# Table of density and mean nearest-neighbour distance: crystals that contain carbon

For 20 crystals that contain carbon, VASP calculations at the rev-vdW-DF2 level give the density and mean nearest-neighbour distance shown below. The mean atomic mass is derived from the formula alone.

| crystal | structure | density (g/cm³) | mean nearest-neighbour distance (Å) | mean atomic mass (u) |
|---|---|---|---|---|
| Ta4Ge3Pb4C5 | P3m1 | 9.585 | 2.33 | 114.4 |
| Ge3Sn3Pb5C5 | P3m1 | 7.776 | 2.39 | 104.4 |
| GeSnPbC | R3m | 7.034 | 2.36 | 102.6 |
| TaW2C3 | Amm2 | 15.011 | 2.21 | 97.4 |
| HfSiSnC | Pmm2 | 7.670 | 2.18 | 84.3 |
| GeSn3C2 | P6_3mc | 6.232 | 2.28 | 75.5 |
| Al2TlAsC | P4mm | 5.544 | 2.27 | 69.1 |
| ZrBeTeC | R3m | 5.973 | 2.10 | 60.0 |
| Ti4TeSe3C2 | Amm2 | 4.753 | 2.31 | 58.0 |
| TaSi3SnC3 | R3m | 6.520 | 2.02 | 52.5 |
| Si4SnPbC4 | R3m | 5.692 | 2.03 | 48.6 |
| BeIn2SiC2 | P-6m2 | 4.938 | 2.13 | 48.5 |
| HfSi4SnC4 | R3m | 5.775 | 2.02 | 45.8 |
| ZrSi4Ge2C3 | Imm2 | 4.305 | 2.03 | 38.5 |
| CrPC | R-3m | 4.830 | 2.06 | 31.7 |
| Ti3CN2 | I4/mmm | 5.265 | 2.12 | 30.6 |
| Si2GeC3 | P3m1 | 3.924 | 1.83 | 27.5 |
| Si8GeC7 | P3m1 | 3.302 | 1.92 | 23.8 |
| CaC2 | I4/mmm | 2.274 | 1.69 | 21.4 |
| B2CS | P3m1 | 2.789 | 1.71 | 16.4 |

The mean nearest-neighbour distance is largest for Ge3Sn3Pb5C5, at 2.39 Å, and smallest for CaC2, at 1.69 Å. The mean atomic mass is mostly higher where the mean nearest-neighbour distance is larger. Against this tendency, the mean nearest-neighbour distance of Ti3CN2 exceeds that of TaSi3SnC3 (2.12 Å against 2.02 Å), while its mean atomic mass is lower: 30.6 u against 52.5 u. With almost equal mean nearest-neighbour distances, 2.33 Å and 2.31 Å, Ta4Ge3Pb4C5 and Ti4TeSe3C2 still differ clearly in mean atomic mass: 114.4 u against 58.0 u.